Calculated mean nearest-neighbour distance, minimum direct gap, formation energy and maximum zone-centre phonon frequency without LO shift are given below for 11 crystals of three elements. All values were obtained with optPBE-vdW using VASP.

| crystal | structure | mean nearest-neighbour distance (Å) | minimum direct gap (eV) | formation energy (eV/atom) | max. phonon at Γ, no LO shift (cm⁻¹) |
|---|---|---|---|---|---|
| SiSbTe3 | R-3 | 2.6330 | 0.52 | -0.116 | 471.87 |
| ZnBeTe2 | P3m1 | 2.5289 | 1.73 | -0.398 | 438.16 |
| NaAlTe2 | I-42d | 2.7677 | 2.14 | -0.733 | 315.60 |
| Mg2TaN3 | C2/m | 2.1456 | 1.54 | -1.281 | 698.94 |
| SnPb3O6 | R3 | 2.1741 | 1.79 | -1.372 | 549.50 |
| Sc2TeSe2 | R3m | 2.7626 | 1.11 | -1.541 | 267.78 |
| SiPbO3 | cubic perovskite | 2.0328 | 3.31 | -1.952 | 527.67 |
| CsBaBr3 | Pnma | 3.3072 | 4.33 | -2.390 | 144.03 |
| BaSiO3 | cubic perovskite | 2.0737 | 1.31 | -2.707 | 494.16 |
| SrSiO3 | cubic perovskite | 2.0042 | 3.21 | -2.932 | 595.25 |
| NbAlO4 | P2_12_12 | 1.9335 | 2.55 | -3.021 | 803.02 |

Of the crystals listed, NbAlO4 has the highest maximum zone-centre phonon frequency without LO shift (803.02 cm⁻¹) and CsBaBr3 the lowest (144.03 cm⁻¹). The maximum zone-centre phonon frequency without LO shift and the mean nearest-neighbour distance tend to move in opposite directions across the table.

Compare Mg2TaN3 and SiPbO3: the mean nearest-neighbour distance is larger for Mg2TaN3 (2.1456 Å as opposed to 2.0328 Å), yet the maximum zone-centre phonon frequency without LO shift of Mg2TaN3 is higher, at 698.94 cm⁻¹ against 527.67 cm⁻¹. Likewise, SnPb3O6 has a larger mean nearest-neighbour distance than BaSiO3 (2.1741 Å and 2.0737 Å respectively), although its maximum zone-centre phonon frequency without LO shift, 549.50 cm⁻¹, is higher than the 494.16 cm⁻¹ found for BaSiO3.